## Overview of the calculated transverse speeds of sound of crystals of two elements

The transverse speeds of sound reported here for 9 crystals of two elements are calculated values. They were obtained with UPET, using PET-OMat-S. The mean atomic mass is given for reference and is derived from the chemical formula alone.

```
crystal     structure  mean atomic mass (u)  transverse speed of sound (km/s)
HgS          wurtzite                116.33                              1.50
VPt8           I4/mmm                179.06                              1.92
HfSe2          Pca2_1                112.14                              2.08
Ru2P     antifluorite                 77.70                              2.47
SrSi2          P4_132                 47.93                              2.97
Fe2Ir7          P-31m                161.91                              2.98
Co6Cu           P-3m1                 59.59                              3.03
MnCo        CsCl type                 56.94                              3.44
RuP2             Pnnm                 54.34                              4.69
```

Where the mean atomic mass is higher, the transverse speed of sound is mostly lower. Counter to this tendency, the transverse speed of sound of Fe2Ir7 (2.98 km/s) is higher than that of HfSe2 (2.08 km/s), even though the mean atomic mass of Fe2Ir7 is higher (161.91 u vs 112.14 u). The highest transverse speed of sound in the table is found for RuP2, at 4.69 km/s, and the lowest for HgS, at 1.50 km/s.